**Crystals of space group P3m1 and their mean nearest-neighbour distance and elastic constant C33**

This table presents the mean nearest-neighbour distance and elastic constant C33 of 10 crystals of space group P3m1. The values were computed with PET-MAD-S 1.6 using UPET.

| crystal | mean nearest-neighbour distance (Å) | C33 (GPa) |
|---|---|---|
| HfMoCN | 2.19 | 540 |
| ZrWC | 2.19 | 379 |
| HfSi5Ge6 | 2.42 | 148 |
| CdHgS2 | 2.55 | 88 |
| ScAl4InN6 | 1.92 | 322 |
| HfW2MoN4 | 2.19 | 629 |
| Si5Ge | 2.36 | 173 |
| Ga4In2Sb4AsP | 2.56 | 107 |
| AlGa3Sb2P2 | 2.46 | 140 |
| La2Au2GePb | 2.90 | 65 |

As a rule, those crystals whose mean nearest-neighbour distance is larger have an elastic constant C33 that is lower. Not every crystal fits. HfMoCN has a larger mean nearest-neighbour distance than ScAl4InN6 (2.19 Å against 1.92 Å), but a higher elastic constant C33 (540 GPa against 322 GPa). Among the crystals in the table, La2Au2GePb has the largest mean nearest-neighbour distance, at 2.90 Å, while ScAl4InN6 has the smallest, at 1.92 Å.